### Distance to the site's neighbours, substitution energy and change in volume per atom of point defects in crystals that contain silicon

The table below gives distance to the site's neighbours, substitution energy and change in volume per atom for 10 point defects in crystals that contain silicon. All values were obtained from PBEsol calculations carried out in VASP.

```
crystal    crystal structure                      defect  mean distance to neighbours (Å)  substitution energy (eV)  change in volume (%)
Al2SiO5                 Pnma   F-doped, cell of 32 atoms                           1.7792                     3.648                   2.6
SiGeO4               P-42_1m  Ga-doped, cell of 24 atoms                           1.9379                     1.181                   1.0
Hf2MoSiC4               P3m1   N-doped, cell of 32 atoms                           2.0483                    -1.832                  -0.4
SiGeSnN4                  Pm  In-doped, cell of 28 atoms                           2.1028                     1.515                   6.5
Cr3Si                  Pm-3n  Sb-doped, cell of 32 atoms                           2.6009                     2.587                   2.4
Co8Si7Ge                  R3  Au-doped, cell of 32 atoms                           2.6235                     2.645                   2.8
V3Si                   Pm-3n  Ge-doped, cell of 32 atoms                           2.6364                     0.487                   0.5
PtSi                    Pnma  Ga-doped, cell of 32 atoms                           2.6495                    -0.244                   0.3
Mg2Si           antifluorite   N-doped, cell of 24 atoms                           2.7235                     0.689                  -2.7
LaMg4Si3              P4/mmm  Ge-doped, cell of 32 atoms                           2.7275                    -0.388                   0.2
```

The change in volume per atom ranges from -2.7 % for N-doped Mg2Si to 6.5 % for In-doped SiGeSnN4. Crystals with a larger change in volume per atom tend to have a higher substitution energy as well, although the trend is not strict. An example that departs from the trend is In-doped SiGeSnN4. Its change in volume per atom of 6.5 % lies above the 2.6 % of F-doped Al2SiO5, yet its substitution energy is lower: 1.515 eV against 3.648 eV. A further exception is found for Ga-doped PtSi and N-doped Mg2Si: Ga-doped PtSi has the larger change in volume per atom (0.3 % against -2.7 %), yet its substitution energy of -0.244 eV is lower than the value of 0.689 eV for N-doped Mg2Si. A mean change in volume per atom of 3.4 % is found for the 3 crystals that contain germanium, compared with 0.4 % for the rest. Only neutral defects are considered, and the pure elements serve as the source and sink for the exchanged atoms.